### Distance to the site's neighbours and change in volume per atom across a set of point defects in crystals that contain indium

These 9 point defects in crystals that contain indium are listed with their distance to the site's neighbours and change in volume per atom, which we calculated with PET-OMat-S in UPET 0.3.1.

| crystal | crystal structure | defect | mean distance to neighbours (Å) | change in volume (%) |
|---|---|---|---|---|
| GaIn4As5 | Imm2 | 10% Sn | 2.80 | 2.24 |
| In2SbAs | P-4m2 | Te-doped, cell of 32 atoms | 2.99 | 1.91 |
| In2Si2O7 | C2/m | 14.3% N | 1.68 | 1.34 |
| Ac3In | P6_3/mmc | Ba-doped, cell of 24 atoms | 3.88 | 1.02 |
| AlGaIn3N5 | R3m | Ge-doped, cell of 40 atoms | 1.97 | 0.39 |
| VInCd2As4 | I-4 | Mg-doped, cell of 32 atoms | 2.66 | -0.36 |
| In4SbAs3 | R3m | 6.25% Cd | 2.75 | -0.46 |
| In2Ag | I4/mcm | 6.25% Cd | 3.40 | -0.48 |
| InAg | WC type | Cu-doped, cell of 36 atoms | 3.11 | -0.94 |

Sorting by distance to the site's neighbours does not put the change in volume per atom in any recognisable order. The distance to the site's neighbours barely separates GaIn4As5 with 10% Sn (2.80 Å) from In4SbAs3 with 6.25% Cd (2.75 Å). The change in volume per atom does: 2.24 % against -0.46 %.